The following table contains calculated values of density of states near the Fermi level, maximum atomic spin moment and work function for 7 films with (10-10) faces. The calculations were carried out in GPAW 26.7.0 with PBE.

```
crystal,crystal structure,film,DOS within 0.2 eV of the Fermi level (states/eV per atom),max. spin moment of an atom (μB),work function (eV)
CoCu(10-10),NiAs type,4.3 Å,0.9,1.7,4.78
NbMnAs2(10-10),P-3m1,6.2 Å,0.6,3.2,4.76
Co(10-10),hcp,8.6 Å,1.0,1.8,4.74
CrSe(10-10),NiAs type,9.8 Å,0.4,3.5,4.59
FeSi(10-10),NiAs type,7.2 Å,0.9,1.1,4.55
TiCrS2(10-10),P-3m1,11.7 Å,0.6,3.1,4.46
TiCrSe2(10-10),P-3m1,12.7 Å,0.5,3.3,4.44
```

As a rule, crystals with a higher density of states near the Fermi level are seen to have a smaller maximum atomic spin moment, although there are exceptions. An exception to this tendency is formed by Co(10-10) and FeSi(10-10). The density of states near the Fermi level of Co(10-10) is higher (1.0 states/eV per atom against 0.9 states/eV per atom), yet its maximum atomic spin moment (1.8 μB) is larger than that of FeSi(10-10) (1.1 μB). If only the 3 crystals that contain chromium are considered, a mean density of states near the Fermi level of 0.5 states/eV per atom is obtained, compared with 0.8 states/eV per atom for the remaining crystals.